**Computed minimum direct gaps of crystals that contain sulfur**

The following values are calculated, not measured: minimum direct gaps for 8 crystals that contain sulfur, obtained with G0W0@LDA in ABINIT. These values refer to structures relaxed beforehand with PBEsol. For clarity, the mean atomic mass is derived from the formula and is not a calculated result.

| crystal | mean atomic mass (u) | minimum direct gap (eV) |
|---|---|---|
| NaLiS (P4/nmm) | 20.7 | 4.87 |
| Na2S (P6_3/mmc) | 26.0 | 3.23 |
| KLiS (P4/nmm) | 26.0 | 4.99 |
| RbLiS (P4/nmm) | 41.5 | 4.64 |
| Zn3SeS2 (P3m1) | 56.5 | 2.35 |
| BaZrS3 (P3m1) | 64.9 | 2.47 |
| Cd3SeS2 (P3m1) | 80.1 | 1.22 |
| Cd2TeS (P-4m2) | 96.1 | 1.16 |

- As a rule, though not without exceptions, a higher mean atomic mass goes together with a smaller minimum direct gap in this table.
- An exception is KLiS: its mean atomic mass (26.0 u) is higher than that of NaLiS (20.7 u), yet its minimum direct gap (4.99 eV) is larger than that of NaLiS (4.87 eV).
- For NaLiS 4.87 eV, KLiS 4.99 eV, RbLiS 4.64 eV, with one element exchanged down the periodic table, the minimum direct gap is not monotonic.
- The largest minimum direct gap in the table belongs to KLiS (4.99 eV), and the smallest to Cd2TeS (1.16 eV).
- For the 3 crystals that contain lithium, the minimum direct gap averages 4.83 eV. The remaining crystals average 2.09 eV.